The table lists the density of states near the Fermi level and density of 7 crystals of space group Pmmm. All values were calculated with PBE in GPAW.

```
crystal     DOS within 0.2 eV of the Fermi level (states/eV per atom)  density (g/cm³)
BaSrGa4                                                         0.488             4.93
Al3GaAu2                                                        0.388             7.72
Hg2Sn2TeS3                                                      0.297             7.15
Ta2Ni3Ru3                                                       0.918            12.82
BaCaGa4                                                         0.495             4.68
BaMgGa4                                                         0.453             4.79
AlInBi2                                                         0.442             8.17
```

Of all entries, Ta2Ni3Ru3 shows the highest density, 12.82 g/cm³. At the other end is BaCaGa4, with 4.68 g/cm³. Plotted against the density of states near the Fermi level, the density shows no clear pattern.